**Crystals of space group P4/nmm, calculated mean nearest-neighbour distance and formation energy**

The table below gives the mean nearest-neighbour distance and formation energy of 12 crystals of space group P4/nmm, which I calculated with SevenNet-l3i5 in SevenNet. The mean atomic mass column comes from the formula alone, not from the calculations. These results say nothing about whether each crystal can actually be made. Some of them exist only on paper.

```
crystal,mean atomic mass (u),mean nearest-neighbour distance (Å),formation energy (eV/atom)
BaSrZrHfO6,59.1,2.264,-3.289
LuO2,69.0,2.282,-2.760
LaCuSO,62.6,2.392,-2.069
MgSnO2,43.8,2.068,-1.773
Na2InH4ClO4,22.0,1.422,-1.342
CePt2Si2,117.3,2.601,-1.102
ZrCuSiAs,64.4,2.606,-0.613
Sc2TaNbRu4,96.0,2.746,-0.584
ZrAgSiAs,75.5,2.742,-0.526
MgCuAs,54.3,2.605,-0.359
LiAl2Hg2,92.4,2.737,-0.030
InBi,161.9,3.144,-0.011
```

On the whole, the mean nearest-neighbour distance rises with the formation energy, though not for every pair. Na2InH4ClO4 goes against this. Its formation energy is higher than that of LuO2 (-1.342 eV/atom against -2.760 eV/atom), yet its mean nearest-neighbour distance is smaller (1.422 Å against 2.282 Å). The 5 crystals that contain oxygen have a mean formation energy of -2.247 eV/atom, against -0.461 eV/atom for the others.